**Gallium-doped crystals: maximum atomic spin moment and maximum gap near the Fermi level**

This table collects calculated maximum atomic spin moment and maximum gap near the Fermi level for 8 gallium-doped crystals, obtained with HSE06@PBE in GPAW. All structures used here had first been relaxed with PBEsol.

<table>
<tr><th>crystal</th><th>crystal structure</th><th>defect</th><th>max. spin moment of an atom (μB)</th><th>max. gap near the Fermi level (eV)</th></tr>
<tr><td>SiGe2SnO8</td><td>C2</td><td>Ga-doped, cell of 24 atoms</td><td>0.26</td><td>2.8</td></tr>
<tr><td>SiO2</td><td>P1</td><td>Ga-doped, cell of 24 atoms</td><td>0.16</td><td>6.2</td></tr>
<tr><td>Si3GeO8</td><td>P-4</td><td>Ga-doped, cell of 24 atoms</td><td>0.27</td><td>4.5</td></tr>
<tr><td>Cs3ZnBr5</td><td>I4/mcm</td><td>Ga-doped, cell of 36 atoms</td><td>0.26</td><td>2.5</td></tr>
<tr><td>BeF2</td><td>P6_222</td><td>Ga-doped, cell of 27 atoms</td><td>0.36</td><td>5.3</td></tr>
<tr><td>KMgF3</td><td>cubic perovskite</td><td>Ga-doped, cell of 40 atoms</td><td>0.40</td><td>6.0</td></tr>
<tr><td>PbF2</td><td>Immm</td><td>Ga-doped, +1.6% biaxial strain in the (110) plane, cell of 24 atoms</td><td>0.35</td><td>2.6</td></tr>
<tr><td>SnC3O8</td><td>C2</td><td>Ga-doped, cell of 24 atoms</td><td>0.22</td><td>2.3</td></tr>
</table>

The maximum atomic spin moment does not follow the maximum gap near the Fermi level in any clear way for these crystals. The maximum gap near the Fermi level of Ga-doped SiO2, 6.2 eV, is the largest value in the table, and that of Ga-doped SnC3O8, 2.3 eV, is the smallest.